Crystals that contain sulfur: density, mean nearest-neighbour distance and minimum direct gap

I calculated the density, mean nearest-neighbour distance and minimum direct gap for 9 crystals that contain sulfur with PBE, using GPAW 26.7.0, and put the results in the table below. The values for mean atomic mass follow from the formula alone and weren't calculated. Volumes from PBE are typically slightly too large, so the densities are slightly underestimated.

```
crystal	density (g/cm³)	mean nearest-neighbour distance (Å)	mean atomic mass (u)	minimum direct gap (eV)
Pb4Se3S (P4/mmm)	7.80	3.053	137.2	0.338
CaY2S4 (spinel)	3.02	2.725	49.4	2.522
MgCdS2 (P4/mmm)	4.29	2.687	50.2	1.413
Cd2SeS (Cm)	5.04	2.594	84.0	0.725
Cd2HgS3 (Imm2)	5.49	2.569	86.9	0.506
ZnHgSeS (P3m1)	6.23	2.482	94.3	0.253
NaS2 (I-42d)	2.07	2.349	29.0	2.021
KPS3 (C2/m)	1.91	2.297	33.3	1.853
Fe2SbAsS2 (Pc)	6.57	2.288	62.1	0.752
```

At the top end for minimum direct gap is CaY2S4 with 2.522 eV. At the bottom is ZnHgSeS with 0.253 eV. Crystals with a larger minimum direct gap mostly have a lower mean atomic mass, though not in every case.

It doesn't hold for Pb4Se3S and ZnHgSeS. With 0.338 eV against 0.253 eV, Pb4Se3S has the larger minimum direct gap of the two, yet its mean atomic mass (137.2 u) is higher than that of ZnHgSeS (94.3 u). Averaged over the 3 crystals that contain selenium, the minimum direct gap is 0.439 eV, compared with 1.511 eV for the others.